### Distance to the site's neighbours and substitution energy of point defects in crystals that contain carbon

The 16 point defects in crystals that contain carbon in the following table were each treated with PBE in GPAW 26.7.0, and the table shows the calculated distance to the site's neighbours and substitution energy.

<table>
<tr><th>crystal</th><th>crystal structure</th><th>defect</th><th>mean distance to neighbours (Å)</th><th>substitution energy (eV)</th></tr>
<tr><td>SnC7</td><td>P-43m</td><td>Al-doped, cell of 32 atoms</td><td>1.834</td><td>-4.05</td></tr>
<tr><td>Si4GeC3</td><td>P-43m</td><td>As-doped, cell of 32 atoms</td><td>2.258</td><td>-1.44</td></tr>
<tr><td>Ti2AlC</td><td>P6_3/mmc</td><td>Si-doped, cell of 32 atoms</td><td>2.947</td><td>-0.40</td></tr>
<tr><td>SiC</td><td>zinc blende</td><td>N-doped, cell of 32 atoms</td><td>1.923</td><td>-0.34</td></tr>
<tr><td>SrC2</td><td>I4/mmm</td><td>Y-doped, cell of 24 atoms</td><td>2.750</td><td>-0.16</td></tr>
<tr><td>TiNbC</td><td>P3m1</td><td>Ta-doped, cell of 27 atoms</td><td>2.182</td><td>-0.11</td></tr>
<tr><td>SnC</td><td>rock salt</td><td>Ga-doped, cell of 32 atoms</td><td>2.368</td><td>0.09</td></tr>
<tr><td>TiTaWC3</td><td>I4mm</td><td>Nb-doped, cell of 30 atoms</td><td>2.210</td><td>0.09</td></tr>
<tr><td>SiGe4C</td><td>P3m1</td><td>Ga-doped, cell of 24 atoms</td><td>2.415</td><td>0.17</td></tr>
<tr><td>VGaC2</td><td>R3m</td><td>W-doped, cell of 28 atoms</td><td>1.983</td><td>0.19</td></tr>
<tr><td>SiC7</td><td>P-42m</td><td>B-doped, +0.8% biaxial strain in the (001) plane, cell of 32 atoms</td><td>1.715</td><td>0.35</td></tr>
<tr><td>Hf4C3N</td><td>Pm-3m</td><td>Nb-doped, cell of 32 atoms</td><td>2.279</td><td>0.70</td></tr>
<tr><td>GeSn2C</td><td>P3m1</td><td>Bi-doped, cell of 36 atoms</td><td>2.855</td><td>1.12</td></tr>
<tr><td>TaSiC2</td><td>P6_3mc</td><td>Fe-doped, cell of 32 atoms</td><td>2.043</td><td>1.23</td></tr>
<tr><td>Al4C3</td><td>C2/m</td><td>Zn-doped, +1.2% biaxial strain in the (11-20) plane, cell of 28 atoms</td><td>2.104</td><td>2.57</td></tr>
<tr><td>Si3SnC4</td><td>P3m1</td><td>P-doped, cell of 32 atoms</td><td>2.293</td><td>2.84</td></tr>
</table>

At the top of the range for substitution energy is P-doped Si3SnC4, with 2.84 eV. At the bottom is Al-doped SnC7, with -4.05 eV. Knowing the substitution energy of a crystal in this table tells us little about its distance to the site's neighbours.

All defects are neutral, and their energies refer to atoms exchanged with the pure elements.